This table summarizes outward shift of the neighbours, defect formation energy and maximum shift of a host atom of 8 lithium vacancies, as computed at the PET-OMat-S level with UPET 0.3.1.

```
crystal  crystal structure                                                                                                 defect  mean outward shift of neighbours (Å)  defect formation energy (eV)  max. shift of a host atom (Å)
LiFeP               P4/nmm                                                                           Li vacancy, cell of 23 atoms                                   0.0                          1.45                          0.042
LiAlAg2            Heusler                                                                           Li vacancy, cell of 31 atoms                                  -0.1                          1.30                          0.071
Li2BrCl               R-3m                                                                           Li vacancy, cell of 27 atoms                                   0.1                          3.61                          0.173
Li8PbO6                R-3                                                             Li vacancy (3-fold site), cell of 29 atoms                                   0.2                          3.74                          0.239
NaLi3H4              Pm-3m                                                                           Li vacancy, cell of 31 atoms                                   0.3                          2.00                          0.366
LiIO3                 P6_3                                                                           Li vacancy, cell of 29 atoms                                   0.1                          4.33                          0.506
Li3N                P6/mmm                                                             Li vacancy (6-fold site), cell of 31 atoms                                  -0.2                          1.12                          0.529
Li6BiSb               R-3m  Li vacancy (next to 1 Bi, 10 Li and 3 Sb), −0.5% biaxial strain in the (0001) plane, cell of 31 atoms                                  -0.2                          0.79                          1.073
```

Crystals with a larger outward shift of the neighbours tend to have a higher defect formation energy as well. This does not hold for the Li vacancy in NaLi3H4 and the Li vacancy in LiIO3: the Li vacancy in NaLi3H4 has the larger outward shift of the neighbours (0.3 Å against 0.1 Å), but its defect formation energy is lower (2.00 eV against 4.33 eV). The defects considered are neutral. Their energies are given for atoms exchanged with the pure elements.